The table below holds the maximum atomic spin moment, defect formation energy, maximum shift of a host atom and outward shift of the neighbours for 13 point defects in crystals that contain hafnium. All values are computed with PBEsol in VASP.

```
crystal    crystal structure                                      defect  max. spin moment of an atom (μB)  defect formation energy (eV)  max. shift of a host atom (Å)  mean outward shift of neighbours (Å)
HfCo2Si2              I4/mmm         Co-on-Hf antisite, cell of 25 atoms                             0.611                         3.693                           0.05                                  0.00
HfTi2WO8                Cmm2  Ti vacancy (site 1 of 2), cell of 23 atoms                             0.000                         3.794                           0.24                                  0.16
Li2HfMoO6                 R3  Li vacancy (3-fold site), cell of 39 atoms                             0.106                         4.981                           1.29                                  0.17
HfTiV2O8                Cmm2   V vacancy (site 2 of 2), cell of 23 atoms                             0.295                         6.558                           0.79                                  0.21
HfSiC2                  P3m1  Si vacancy (site 2 of 3), cell of 35 atoms                             0.004                         6.576                           0.46                                  0.40
CaHfO2F2                 R3m                Ca vacancy, cell of 23 atoms                             0.311                        10.425                           0.15                                  0.11
Hf3Si3N8                  R3                Hf vacancy, cell of 27 atoms                             0.386                        11.378                           0.38                                  0.05
HfSn3O8                 C2/m  Sn vacancy (site 1 of 2), cell of 35 atoms                             0.417                        12.601                           0.25                                  0.12
Mg2Hf3O8              P6_3mc                Hf vacancy, cell of 25 atoms                             0.345                        14.208                           0.87                                  0.28
ZrHfSi2O8              I-4m2  Si vacancy (site 2 of 2), cell of 35 atoms                             0.711                        15.225                           0.08                                  0.04
HfTi3O8                   Cm  Ti vacancy (site 1 of 3), cell of 35 atoms                             0.562                        15.945                           0.50                                  0.14
ZrHf3O8                P-42m  Hf vacancy (site 1 of 2), cell of 23 atoms                             0.550                        16.748                           0.27                                  0.06
ZrHfO4                 I-4m2                Hf vacancy, cell of 29 atoms                             0.534                        18.323                           0.23                                  0.20
```

In this table the Si vacancy in ZrHfSi2O8 reaches the largest maximum atomic spin moment, 0.711 μB, while the Ti vacancy in HfTi2WO8 has the smallest maximum atomic spin moment, 0.000 μB. I see a tendency for crystals with a larger outward shift of the neighbours to have a smaller maximum atomic spin moment, with some exceptions.

Compare the Hf vacancy in Mg2Hf3O8 with the Ti vacancy in HfTi2WO8. With 0.28 Å against 0.16 Å, the Hf vacancy in Mg2Hf3O8 has a larger outward shift of the neighbours, yet its maximum atomic spin moment of 0.345 μB is larger than the 0.000 μB of the Ti vacancy in HfTi2WO8. The tendency likewise fails for the Ti vacancy in HfTi3O8 against the Hf vacancy in Hf3Si3N8. The outward shift of the neighbours is larger for the Ti vacancy in HfTi3O8 (0.14 Å) than for the Hf vacancy in Hf3Si3N8 (0.05 Å), while the maximum atomic spin moment is larger for the Ti vacancy in HfTi3O8 (0.562 μB) than for the Hf vacancy in Hf3Si3N8 (0.386 μB). The 3 crystals that contain zirconium have a mean maximum atomic spin moment of 0.598 μB, the others one of 0.304 μB. All defects I list are neutral. Their energies assume that atoms are exchanged with the pure elements.